Films that contain oxygen: density of states near the Fermi level and work function

For 15 films that contain oxygen, we calculated the density of states near the Fermi level and work function with r2SCAN in VASP, and the results are listed in the table. Keep in mind that the structures were not relaxed with the same method: the relaxation was done with PBEsol.

```json
[
  {"crystal": "Cr5Se4O6(001)", "crystal structure": "–", "film": "7 Å, Se at the surface", "DOS within 0.2 eV of the Fermi level (states/eV per atom)": 0.411, "work function (eV)": 5.1},
  {"crystal": "RuGeO4(010)", "crystal structure": "Cmmm", "film": "12.7 Å", "DOS within 0.2 eV of the Fermi level (states/eV per atom)": 0.490, "work function (eV)": 6.5},
  {"crystal": "CuO(101)", "crystal structure": "P4_2/mmc", "film": "10.1 Å", "DOS within 0.2 eV of the Fermi level (states/eV per atom)": 0.570, "work function (eV)": 5.5},
  {"crystal": "IrWO4(100)", "crystal structure": "Cmmm", "film": "6.5 Å", "DOS within 0.2 eV of the Fermi level (states/eV per atom)": 0.514, "work function (eV)": 5.9},
  {"crystal": "Mo2As2O(0001)", "crystal structure": "R-3m", "film": "18.9 Å", "DOS within 0.2 eV of the Fermi level (states/eV per atom)": 0.799, "work function (eV)": 4.8},
  {"crystal": "Ti3O2(10-11)", "crystal structure": "R-3c", "film": "4.2 Å", "DOS within 0.2 eV of the Fermi level (states/eV per atom)": 0.668, "work function (eV)": 2.9},
  {"crystal": "CoPtO2(11-20)", "crystal structure": "R-3m", "film": "4.2 Å", "DOS within 0.2 eV of the Fermi level (states/eV per atom)": 0.564, "work function (eV)": 4.7},
  {"crystal": "RuO2(001)", "crystal structure": "rutile", "film": "6.2 Å", "DOS within 0.2 eV of the Fermi level (states/eV per atom)": 0.557, "work function (eV)": 4.5},
  {"crystal": "La2BiO2(101)", "crystal structure": "I4/mmm", "film": "7.7 Å", "DOS within 0.2 eV of the Fermi level (states/eV per atom)": 0.328, "work function (eV)": 2.1},
  {"crystal": "NbWO4(100)", "crystal structure": "P-42_1m", "film": "4.9 Å", "DOS within 0.2 eV of the Fermi level (states/eV per atom)": 0.422, "work function (eV)": 4.6},
  {"crystal": "CoPdO2(11-20)", "crystal structure": "R-3m", "film": "8.4 Å", "DOS within 0.2 eV of the Fermi level (states/eV per atom)": 0.276, "work function (eV)": 4.7},
  {"crystal": "NaO2(010)", "crystal structure": "Pnnm", "film": "5.6 Å", "DOS within 0.2 eV of the Fermi level (states/eV per atom)": 1.030, "work function (eV)": 5.1},
  {"crystal": "MgPdO2(10-10)", "crystal structure": "R-3m", "film": "5.3 Å", "DOS within 0.2 eV of the Fermi level (states/eV per atom)": 0.837, "work function (eV)": 5.3},
  {"crystal": "Rb3K2O10(100)", "crystal structure": "–", "film": "10 Å, K at the surface", "DOS within 0.2 eV of the Fermi level (states/eV per atom)": 2.022, "work function (eV)": 4.3},
  {"crystal": "TaNbW2O8(010)", "crystal structure": "Cmm2", "film": "10.5 Å", "DOS within 0.2 eV of the Fermi level (states/eV per atom)": 0.389, "work function (eV)": 4.4}
]
```

Knowing the density of states near the Fermi level of a crystal here tells you little about its work function. If we sort the table by density of states near the Fermi level, Rb3K2O10(100) comes out on top with 2.022 states/eV per atom and CoPdO2(11-20) at the bottom with 0.276 states/eV per atom.